**Crystals of three elements: net spin moment per atom and density of states near the Fermi level**

The following values of net spin moment per atom and density of states near the Fermi level were obtained by calculation for 15 crystals of three elements. All calculations used r2SCAN as implemented in VASP. The crystal structures had been relaxed beforehand with a different method, PBEsol.

```
crystal    structure  net moment per atom (μB)  DOS within 0.2 eV of the Fermi level (states/eV per atom)
Co4PdPt5        P4/m                       1.1                                                        1.0
CoNiCu          Imm2                       0.8                                                        0.9
CoNi2Ru        F-43m                       1.3                                                        0.9
Fe2Co5Ni      P4/mmm                       1.9                                                        0.9
Co5Ni2Pt3       P3m1                       1.2                                                        0.7
CoNi2Ag3          Cm                       0.5                                                        0.7
Fe5Ni3Pt2       P2/m                       1.7                                                        0.6
LaMn2Si2      I4/mmm                       0.8                                                        0.6
SrMn2Sb2       P-3m1                       1.7                                                        0.6
V3PtSi4           Pm                       0.4                                                        0.5
FeSiPb          Ima2                       0.6                                                        0.5
YTiO3       P6_3/mmc                       0.0                                                        0.4
ThCr2Ge2      I4/mmm                       0.0                                                        0.4
FeNi3B4           Cm                       0.2                                                        0.3
YVO3        P6_3/mmc                       0.4                                                        0.3
```

As a tendency, the crystals whose net spin moment per atom is larger also show a higher density of states near the Fermi level. One departure from this concerns Fe5Ni3Pt2 and CoNiCu. Although the net spin moment per atom of Fe5Ni3Pt2 is larger, at 1.7 μB against 0.8 μB, its density of states near the Fermi level is lower, at 0.6 states/eV per atom against 0.9 states/eV per atom.